# Table of density of states near the Fermi level and formation energy for crystals of space group Pm

For 17 crystals of space group Pm I computed density of states near the Fermi level and formation energy at the PBEsol level in VASP. The table gives the values. I did not calculate the mean atomic mass. It is taken from the formula of each crystal.

```
crystal        DOS within 0.2 eV of the Fermi level (states/eV per atom)  mean atomic mass (u)  formation energy (eV/atom)
CuAg5Sb2                                                            0.24                   106                        0.05
GaIn2BSb4                                                           0.06                   100                        0.13
PtRuSiGe                                                            0.15                    99                       -0.57
NiPd3Ge4                                                            0.28                    84                       -0.46
CoNi2IrGe4                                                          0.33                    82                       -0.36
CoPd3SiGe3                                                          0.29                    78                       -0.49
TiNiPt2Si4                                                          0.58                    76                       -0.61
TiNiIr2Si4                                                          0.54                    75                       -0.47
Nb3PtSi4                                                            0.48                    73                       -0.50
Ni3PdSi2Ge2                                                         0.28                    60                       -0.48
Ti2CoNiPd2Si2                                                       0.68                    60                       -0.48
Ti3Al4Pt                                                            0.68                    56                       -0.51
CoPd3B4                                                             0.42                    53                       -0.13
TiNi3Si3Ge                                                          0.54                    48                       -0.42
NaAuH2O2                                                            0.11                    42                       -0.70
Al5Co2Cu                                                            0.38                    40                       -0.27
MnFe2NiB4                                                           0.46                    34                       -0.45
```

The largest value of formation energy in this set, 0.13 eV/atom, is that of GaIn2BSb4. The smallest, -0.70 eV/atom, is that of NaAuH2O2. Within this set, the formation energy does not follow the density of states near the Fermi level in any recognizable manner. For the 3 crystals that contain boron, the formation energy averages -0.15 eV/atom. For all other crystals in the table it averages -0.45 eV/atom.